# Point defects in crystals that contain arsenic: calculated maximum shift of a host atom, defect formation energy and outward shift of the neighbours

Listed here are 8 point defects in crystals that contain arsenic together with their maximum shift of a host atom, defect formation energy and outward shift of the neighbours, as calculated in the unnamed code at the PBE level.

| crystal | crystal structure | defect | max. shift of a host atom (Å) | defect formation energy (eV) | mean outward shift of neighbours (Å) |
|---|---|---|---|---|---|
| Ga2In2SbAs3 | R3m | As-on-In antisite (next to 3 As and 1 Sb), cell of 32 atoms | 0.0 | 1.4 | -0.02 |
| Tl3AsSe2S | Cm | S-on-Se antisite, cell of 28 atoms | 0.1 | 0.0 | -0.09 |
| In4SbAs2P | Amm2 | Sb-on-In antisite (next to 2 As and 2 Sb), cell of 32 atoms | 0.1 | 1.4 | 0.07 |
| Ga2In3As2P3 | Cm | Ga-on-In antisite (next to 1 As and 3 P), cell of 30 atoms | 0.1 | -0.2 | -0.14 |
| AlGa2In2As5 | R3m | Al-on-In antisite (site 1 of 2), cell of 40 atoms | 0.2 | -0.6 | -0.14 |
| WAs2 | C2/m | As vacancy (6-fold site), cell of 35 atoms | 0.2 | 1.2 | -0.05 |
| LaOs4As12 | Im-3 | As vacancy, cell of 33 atoms | 0.2 | 2.9 | 0.14 |
| Ga2In2AsPN2 | Pm | In vacancy (site 4 of 4), cell of 23 atoms | 0.4 | 3.9 | 0.43 |

On the whole, the defect formation energy tends to be higher where the outward shift of the neighbours is larger. The defect formation energy ranges from -0.6 eV for the Al-on-In antisite in AlGa2In2As5 to 3.9 eV for the In vacancy in Ga2In2AsPN2.

These are neutral defects, with energies calculated for atoms exchanged with the pure elements.